Results for crystals of space group P4/nbm: band gap, density and lattice parameter a

Listed below are 13 crystals of space group P4/nbm together with their band gap, density and lattice parameter a. Each value is the result of a PBEsol calculation performed in GPAW 26.7.0.

| crystal | band gap (eV) | density (g/cm³) | a (Å) |
|---|---|---|---|
| Ga4In | 0.0 | 6.4 | 5.678 |
| ZrGeO4 | 3.5 | 6.1 | 5.111 |
| ZnGa4 | 0.0 | 6.4 | 5.551 |
| GaInSe2 | 0.0 | 5.9 | 7.754 |
| LaAl2BiO6 | 2.9 | 7.7 | 5.327 |
| AlGa4 | 0.0 | 5.5 | 5.629 |
| HfGeO4 | 3.8 | 8.6 | 5.098 |
| SrAlGaSe4 | 1.6 | 4.6 | 7.673 |
| ZrTiO4 | 3.0 | 5.4 | 5.057 |
| PtPb4 | 0.0 | 12.8 | 6.713 |
| PtGe4 | 0.0 | 9.2 | 6.016 |
| BaRu2PbO6 | 0.0 | 8.6 | 5.589 |
| Ta4BC | 0.0 | 15.8 | 5.645 |

- A larger band gap mostly goes together with a smaller lattice parameter a in this table.
- The tendency does not hold for SrAlGaSe4 and ZnGa4: with 1.6 eV the band gap of SrAlGaSe4 is larger than the 0.0 eV of ZnGa4, while the lattice parameter a of SrAlGaSe4, 7.673 Å, is larger than that of ZnGa4, 5.551 Å.
- Averaged over the 5 crystals that contain oxygen, the lattice parameter a is 5.236 Å. For the others, the average is 6.332 Å.
- Of the crystals in the table, GaInSe2 has the largest lattice parameter a at 7.754 Å, and ZrTiO4 the smallest at 5.057 Å.